# Summary: elastic constant C33, Young's modulus and longitudinal speed of sound of crystals that contain oxygen

The table lists the elastic constant C33, Young's modulus and longitudinal speed of sound of 10 crystals that contain oxygen, which I calculated with MACE-MPA-0 in MACE.

```
crystal         structure  C33 (GPa)  Young's modulus (GPa)  longitudinal speed of sound (km/s)
MgGeO3                R32     317.23                  233.9                               7.746
Ga3InB4O12            R32     232.51                  187.2                               7.447
ZrHfGe2O8           I-4m2     415.03                  203.4                               6.890
SrMgO2             P4/mmm     209.61                  171.2                               6.864
Hf2SiGeO8             I-4     312.10                  253.0                               6.670
Lu2Si3N4O3        P-42_1m     317.35                  215.4                               6.450
ScTaO4              I-4m2     189.50                  149.8                               6.346
CdAs2O6             P-31m     168.89                  156.3                               6.127
Ti3CuAgP6TeO24         R3     135.46                   85.7                               6.089
Th2AsIO2             P4mm     197.35                  127.2                               4.252
```

At the top of the range in longitudinal speed of sound is MgGeO3 with 7.746 km/s, at the bottom Th2AsIO2 with 4.252 km/s. Broadly, the longitudinal speed of sound rises with the Young's modulus across the table, though not in every case. One exception is Hf2SiGeO8: its Young's modulus is higher than that of Ga3InB4O12 (253.0 GPa against 187.2 GPa), yet its longitudinal speed of sound is lower (6.670 km/s against 7.447 km/s). Averaged over the 3 crystals that contain germanium, the longitudinal speed of sound is 7.102 km/s, against 6.225 km/s for the rest.